# Crystals that contain tin compared by volume per atom and effective electron mass

None of the values in this table are measured. The volume per atom and effective electron mass of these 10 crystals that contain tin come from PBEsol calculations carried out in ABINIT 10.8.3.

\begin{tabular}{lrr}
\hline
crystal & volume per atom (Å³) & electron mass (mₑ) \\
\hline
HfGe2SnO8 (I-4m2) & 11.5 & 0.30 \\
ZrSi3GeSnN8 (R3m) & 10.3 & 0.23 \\
SiSnC2O8 (Imm2) & 11.5 & 0.41 \\
NaSn2BiO6 (R3) & 13.1 & 1.04 \\
SrSnO3 (Imma) & 13.3 & 0.35 \\
K2GeSnO4 (C2) & 16.9 & 1.20 \\
SnSiO4 (P2\_12\_12) & 9.7 & 0.27 \\
ZrHfGeSnO8 (Pm) & 11.7 & 0.38 \\
Mg2GeSnO6 (R3) & 10.4 & 0.32 \\
Hf2SiSnO8 (I-4m2) & 11.8 & 0.56 \\
\hline
\end{tabular}

In most cases, going to a crystal with a larger effective electron mass also brings a larger volume per atom. A counterexample is SiSnC2O8, which has a larger effective electron mass than SrSnO3 (0.41 mₑ against 0.35 mₑ) and still a volume per atom that is smaller (11.5 Å³ against 13.3 Å³). Among the crystals that contain silicon, of which there are 4, the volume per atom averages 10.8 Å³. The rest of the table averages 12.8 Å³.